# Distance to the site's neighbours, maximum gap near the Fermi level and maximum atomic spin moment of point defects in crystals that contain boron

Using PBEsol in VASP, distance to the site's neighbours, maximum gap near the Fermi level and maximum atomic spin moment were calculated for 10 point defects in crystals that contain boron, and the table gives the results.

| crystal | crystal structure | defect | mean distance to neighbours (Å) | max. gap near the Fermi level (eV) | max. spin moment of an atom (μB) |
|---|---|---|---|---|---|
| B3PN2 | Cm | O-doped, cell of 36 atoms | 1.7641 | 0.4 | 0.3 |
| AlB2N3 | I-4m2 | Cd-doped, cell of 30 atoms | 2.0463 | 2.8 | 0.1 |
| AlInB4N6 | Cm | Si-doped, cell of 36 atoms | 1.7595 | 2.3 | 0.1 |
| CaB2H8 | P4_2/m | 12.5% Zn | 1.5924 | 2.0 | 0.1 |
| LuBO3 | R-3c | 16.7% Zn | 1.8190 | 4.4 | 0.2 |
| BPO4 | I-4 | Hg-doped, cell of 48 atoms | 2.1065 | 4.0 | 0.2 |
| TlBS3 | P2_1/c | 12.5% Si | 3.1020 | 1.0 | 0.2 |
| BSb | – | Si-doped, sheet, cell of 32 atoms | 2.5673 | 0.3 | 0.1 |
| GaBN2 | P3m1 | Sn-doped, cell of 48 atoms | 2.0568 | 1.7 | 0.2 |
| LiBO2 | I-42d | 12.5% Zn | 1.8587 | 6.1 | 0.1 |

No clear link between the maximum gap near the Fermi level and the distance to the site's neighbours can be seen here. At the top of the range, TlBS3 with 12.5% Si reaches a distance to the site's neighbours of 3.1020 Å. At the bottom stands CaB2H8 with 12.5% Zn with 1.5924 Å.